# Comparison of crystals that contain cobalt by calculated maximum atomic spin moments

Listed below are the maximum atomic spin moments of 10 crystals that contain cobalt, as calculated with LDA in GPAW 26.7.0. The calculations were carried out on structures that had already been relaxed with PBEsol. The mean atomic mass listed in the table is obtained from the formula alone, not from the calculations.

```
crystal     structure  mean atomic mass (u)  max. spin moment of an atom (μB)
La2MnCoPb2      P-4m2                 134.3                              3.08
FeCo3Pt2         P3m1                 103.8                              2.73
Co3Ni3PtW       P-4m2                  91.5                              0.83
TiCrCo2Sb2        R3m                  76.9                              2.17
Co2Ru       CdI2 type                  73.0                              1.19
TaNb2AlCo8        R3m                  72.1                              0.00
CoNi2Cu2Rh       Pmm2                  67.7                              1.64
Co3Ni            Imm2                  58.9                              1.60
Mn2Fe2CoNi       P4mm                  56.5                              2.40
Mn2CoNiP2      Pmn2_1                  48.2                              2.22
```

The maximum atomic spin moment is largest for La2MnCoPb2 (3.08 μB) and smallest for TaNb2AlCo8 (0.00 μB). Within this set, the mean atomic mass cannot be inferred from the maximum atomic spin moment, as no clear trend connects the two. A mean maximum atomic spin moment of 2.57 μB is obtained for the 3 crystals that contain manganese, and one of 1.45 μB for the rest.